## Comparing basal-plane product of resistivity and mean free path, mean nearest-neighbour distance and Drude plasma energy across crystals of three elements

For 10 crystals of three elements, we worked out the basal-plane product of resistivity and mean free path, mean nearest-neighbour distance and Drude plasma energy. The method was r2SCAN, and the program was the unnamed code. The table shows the values.

| crystal | basal-plane product of resistivity and mean free path (×10⁻¹⁶ Ω m²) | mean nearest-neighbour distance (Å) | Drude plasma energy (eV) |
|---|---|---|---|
| Ta2NbN3 (P-6) | 33.483 | 2.0787 | 3.212 |
| ZrVC2 (P-6m2) | 29.660 | 2.1338 | 3.573 |
| HfTiN2 (P-6m2) | 25.095 | 2.1838 | 4.194 |
| ZrTa2C3 (P-3m1) | 10.568 | 2.2520 | 6.261 |
| Mo2AlC (P-6m2) | 8.746 | 2.3185 | 4.379 |
| NbNiGe (P6_3mc) | 79.548 | 2.4705 | 2.725 |
| Ti2GaMo (P4/mmm) | 10.769 | 2.7231 | 4.249 |
| NbPtRh2 (P4/mmm) | 9.846 | 2.7458 | 4.854 |
| YTiGe (P4/nmm) | 17.621 | 2.8234 | 2.519 |
| AgAuSn2 (P-3m1) | 9.985 | 2.8248 | 7.129 |

The Drude plasma energy and the basal-plane product of resistivity and mean free path tend to move in opposite directions. A crystal with a higher Drude plasma energy usually has a smaller basal-plane product of resistivity and mean free path. The trend does not hold for Ta2NbN3 and YTiGe. Ta2NbN3 has a Drude plasma energy of 3.212 eV and YTiGe one of 2.519 eV. Still, the basal-plane product of resistivity and mean free path of Ta2NbN3 is larger: 33.483 ×10⁻¹⁶ Ω m² against 17.621 ×10⁻¹⁶ Ω m².